Work function and density of states near the Fermi level of films that contain silver: calculated values

The following table covers 11 films that contain silver. The work function and density of states near the Fermi level given there were calculated in VASP with PBEsol. All structures had first been relaxed with PBE, and the calculations were made on those.

| crystal | crystal structure | film | work function (eV) | DOS within 0.2 eV of the Fermi level (states/eV per atom) |
|---|---|---|---|---|
| Ag3Au(111) | – | 7 Å, Ag at the surface | 4.824 | 0.499 |
| CoAgAs4(010) | P2_1/c | 6.0 Å | 4.761 | 0.276 |
| Ni2Cu2Ag2AuSn(110) | – | 9 Å, Au at the surface | 4.745 | 0.485 |
| Cu2AgSn(010) | P2_1/m | 9.0 Å | 4.585 | 0.286 |
| Zn2CuAg(110) | – | 8 Å, Ag at the surface | 4.549 | 0.375 |
| CuAgSn(001) | I4/mmm | 19.2 Å | 4.439 | 0.331 |
| In3NiAg(11-20) | P3m1 | 9.3 Å | 4.319 | 0.474 |
| Ti2Ag(001) | I4/mmm | 12.1 Å | 3.972 | 1.709 |
| TiAgGe(10-10) | – | 12 Å, Ag at the surface | 3.919 | 0.834 |
| LiAg(10-10) | NiAs type | 7.6 Å | 3.438 | 0.313 |
| Li2Ag(11-20) | R3m | 7.4 Å | 2.872 | 0.438 |

The density of states near the Fermi level is highest for Ti2Ag(001) and lowest for CoAgAs4(010), at 1.709 states/eV per atom and 0.276 states/eV per atom. I see no clear relation between the density of states near the Fermi level and the work function in this table.